The values of densities of states near the Fermi level shown here for 16 crystals that contain palladium come from revPBE calculations carried out in FLEUR MaX-R8.1. Before these calculations, all structures had been relaxed using PBEsol. The mean atomic mass is not a calculated result. It follows directly from the chemical formula.

| crystal | DOS within 0.2 eV of the Fermi level (states/eV per atom) | mean atomic mass (u) |
|---|---|---|
| Ni3Pd (Cmmm) | 1.572 | 70.6 |
| FeCoPdIr (Pmmm) | 1.085 | 103.4 |
| FeCoNiPd (Pmmm) | 0.678 | 70.0 |
| FePd (P4/mmm) | 0.628 | 81.1 |
| Pd2Si (antifluorite) | 0.579 | 80.3 |
| NiAuPd2Ge2 (P-6m2) | 0.518 | 102.3 |
| NiPd2PtGe2 (P-6m2) | 0.507 | 102.0 |
| TiZn2Pd (Heusler) | 0.505 | 71.3 |
| NiPd2IrGe2 (P-6m2) | 0.488 | 101.5 |
| NbPd3 (I4/mmm) | 0.469 | 103.0 |
| PdSi (NiAs type) | 0.463 | 67.3 |
| MnPd (P4/mmm) | 0.405 | 80.7 |
| Cu3Pd (Cu3Au type) | 0.376 | 74.3 |
| PdSi (P2_13) | 0.317 | 67.3 |
| CoNiPd2Si2Ge2 (Pm) | 0.292 | 66.5 |
| Zn4AuPd2Pt (Pmmm) | 0.265 | 108.3 |

Knowing the mean atomic mass of a crystal in this table tells one little about its density of states near the Fermi level. Ni3Pd has the highest density of states near the Fermi level in the table, at 1.572 states/eV per atom, while Zn4AuPd2Pt has the lowest density of states near the Fermi level, at 0.265 states/eV per atom.

Calculations of this kind do not show whether all of these crystals can be made, and some of them exist only on paper.